### Table of maximum gap near the Fermi level and substitution energy for point defects in crystals that contain tellurium

Table 1 lists the maximum gap near the Fermi level and substitution energy of 11 point defects in crystals that contain tellurium. I calculated all values with rVV10 in the unnamed plane-wave code.

| crystal | crystal structure | defect | max. gap near the Fermi level (eV) | substitution energy (eV) |
|---|---|---|---|---|
| Ge2Sb2Te5 | P-3m1 | Hf-doped, cell of 36 atoms | 0.614 | -1.11 |
| WMo3Te8 | Pmm2 | I-doped, cell of 24 atoms | 0.530 | 0.52 |
| WMo2Te4Se2 | P3m1 | S-doped, cell of 63 atoms | 0.608 | -1.23 |
| SiBi4Te7 | P-3m1 | Sn-doped, cell of 48 atoms | 0.277 | 0.07 |
| ScGe2SbTe5 | P3m1 | In-doped, cell of 36 atoms | 0.382 | -0.14 |
| As2Te3 | R-3m | P-doped, cell of 35 atoms | 0.236 | 0.43 |
| Sb2Te3 | R-3m | Li-doped, cell of 35 atoms | 0.243 | -0.64 |
| GeBi2Te4 | R-3m | Si-doped, cell of 28 atoms | 0.366 | 1.18 |
| WMoTe4 | P-3m1 | As-doped, cell of 36 atoms | 0.315 | 0.59 |
| ScInTe3 | Cmc2_1 | Lu-doped, cell of 30 atoms | 0.304 | -0.16 |
| WMoTe3S | P3m1 | Bi-doped, cell of 24 atoms | 0.311 | 3.17 |

Across this set, the maximum gap near the Fermi level does not follow the substitution energy in any clear way. I considered neutral defects only, with energies given relative to the pure elements as the reservoirs for added or removed atoms.